# Calculated volume per atom and density of crystals of three elements

VASP calculations at the PBE level gave the volume per atom and density of 16 crystals of three elements shown in the table. The mean atomic mass given in the table is obtained from the formula, not from the calculations.

```
crystal	structure	volume per atom (Å³)	mean atomic mass (u)	density (g/cm³)
TaAlO3	P6_3/mmc	10.51	51	8.09
TaNbSb3	cubic perovskite	29.47	128	7.20
CdPb3Te2	P-6m2	38.23	165	7.16
HoAuF4	I4mm	17.86	73	6.79
Al3Bi2O	Amm2	23.81	86	5.99
Si3Sb2Te	P6/mmm	22.70	76	5.55
HfTi2S4	P4/mmm	17.99	57	5.31
LiTbH4	P1	10.18	28	4.62
MgZr2N2	I4/mmm	18.69	47	4.17
B3N2Cl	P-4m2	7.92	16	3.35
Al2BP3	P4/mmm	13.27	26	3.29
LiZnF3	P-6m2	13.24	26	3.24
MgSi4N	F-43m	14.57	25	2.86
KMgF3	P6_3/mmc	15.83	24	2.53
Be4B2Se	P6/mmm	15.16	20	2.14
CaBe2O3	P-6m2	14.12	18	2.08
```

The volume per atom ranges from 7.92 Å³ for B3N2Cl to 38.23 Å³ for CdPb3Te2. There is a tendency for the mean atomic mass to be higher in crystals whose volume per atom is larger. The trend is broken by KMgF3 and TaAlO3. With 15.83 Å³, KMgF3 has a larger volume per atom than TaAlO3 with 10.51 Å³, but the mean atomic mass of KMgF3 (24 u) is lower than that of TaAlO3 (51 u). For the 3 crystals that contain boron, the mean volume per atom is 12.12 Å³. The rest have a mean of 19.02 Å³.